**Computed mean nearest-neighbour distance and density for crystals of four elements**

Using CP2K at the PBE level, the mean nearest-neighbour distance and density were worked out for 14 crystals of four elements, as the table shows. The average atomic mass came from the formula alone, not from the calculations.

```
crystal      structure  mean nearest-neighbour distance (Å)  mean atomic mass (u)  density (g/cm³)
Li4SiGeO6           Cm                               1.7712                    19              2.9
KYTi2O6           Amm2                               2.0101                    32              4.4
LaYAl2O6           R32                               2.0047                    38              5.8
Sr2LiReO6        Fm-3m                               2.0878                    46              6.1
TiNbSi3Ge         C222                               2.5824                    50              5.5
Hf2TiNb2N5        I4mm                               2.1816                    66             10.0
Hf2InAgO6        I-42m                               2.1481                    68              8.7
YBi2ClO4        P4/mmm                               2.4343                    76              7.2
ZrHfSO           P-6m2                               2.4476                    79              8.9
NiPtRu6Si4          Pm                               2.4447                    81             10.1
CsKICl             R3m                               3.4537                    84              3.1
Al2In3Sb4N         R3m                               2.6061                    90              5.0
TiCoPtRu          Pmmm                               2.6484                   101             12.2
Ti3Ta2CuPt4       P4mm                               2.7809                   135             14.3
```

Where the mean nearest-neighbour distance was larger, the mean atomic mass was usually higher too. Not every pair followed this tendency. TiNbSi3Ge had the larger mean nearest-neighbour distance (2.5824 Å against 2.4343 Å for YBi2ClO4), yet its mean atomic mass was lower: 50 u against 76 u. The expected order also failed to hold for CsKICl and TiCoPtRu. It was CsKICl that had the larger mean nearest-neighbour distance, 3.4537 Å against 2.6484 Å, but the mean atomic mass of CsKICl was lower, 84 u against 101 u for TiCoPtRu. At one end of the range was CsKICl, with a mean nearest-neighbour distance of 3.4537 Å. At the other was Li4SiGeO6, with 1.7712 Å.

Because PBE usually overestimates volumes slightly, the densities it gives are usually a little low.